## Calculated band gaps for crystals of two elements

The table lists 18 crystals of two elements together with their band gaps, as calculated with LDA in Elk 10.4.9. The crystal structures were relaxed beforehand with r2SCAN+rVV10. The mean atomic mass is not a calculated result. It follows directly from the formula.

```json
[
  {"crystal": "AlN", "structure": "P-6m2", "band gap (eV)": 1.9, "mean atomic mass (u)": 20.49},
  {"crystal": "NiO2", "structure": "fluorite", "band gap (eV)": 0.0, "mean atomic mass (u)": 30.23},
  {"crystal": "TiS2", "structure": "R-3m", "band gap (eV)": 0.0, "mean atomic mass (u)": 37.33},
  {"crystal": "GaN", "structure": "P-6m2", "band gap (eV)": 1.4, "mean atomic mass (u)": 41.87},
  {"crystal": "GeC", "structure": "P6_3/mmc", "band gap (eV)": 0.4, "mean atomic mass (u)": 42.32},
  {"crystal": "ZnS", "structure": "Cmcm", "band gap (eV)": 0.1, "mean atomic mass (u)": 48.72},
  {"crystal": "SnCl2", "structure": "fluorite", "band gap (eV)": 2.5, "mean atomic mass (u)": 63.20},
  {"crystal": "SnO", "structure": "wurtzite", "band gap (eV)": 1.1, "mean atomic mass (u)": 67.35},
  {"crystal": "PtO2", "structure": "CdI2 type", "band gap (eV)": 1.3, "mean atomic mass (u)": 75.69},
  {"crystal": "AuO2", "structure": "R-3m", "band gap (eV)": 0.0, "mean atomic mass (u)": 76.32},
  {"crystal": "BaO", "structure": "P4/nmm", "band gap (eV)": 3.4, "mean atomic mass (u)": 76.66},
  {"crystal": "WS2", "structure": "P6_3/mmc", "band gap (eV)": 1.0, "mean atomic mass (u)": 82.65},
  {"crystal": "MoSe2", "structure": "P6_3/mmc", "band gap (eV)": 0.8, "mean atomic mass (u)": 84.63},
  {"crystal": "MoSe2", "structure": "R3m", "band gap (eV)": 0.9, "mean atomic mass (u)": 84.63},
  {"crystal": "MoTe2", "structure": "P6_3/mmc", "band gap (eV)": 0.7, "mean atomic mass (u)": 117.05},
  {"crystal": "PbS", "structure": "zinc blende", "band gap (eV)": 0.6, "mean atomic mass (u)": 119.63},
  {"crystal": "ReTe2", "structure": "P6_3/mmc", "band gap (eV)": 0.0, "mean atomic mass (u)": 147.14},
  {"crystal": "TlI", "structure": "rock salt", "band gap (eV)": 1.8, "mean atomic mass (u)": 165.64}
]
```

Knowing the mean atomic mass of a crystal in this table tells us little about its band gap.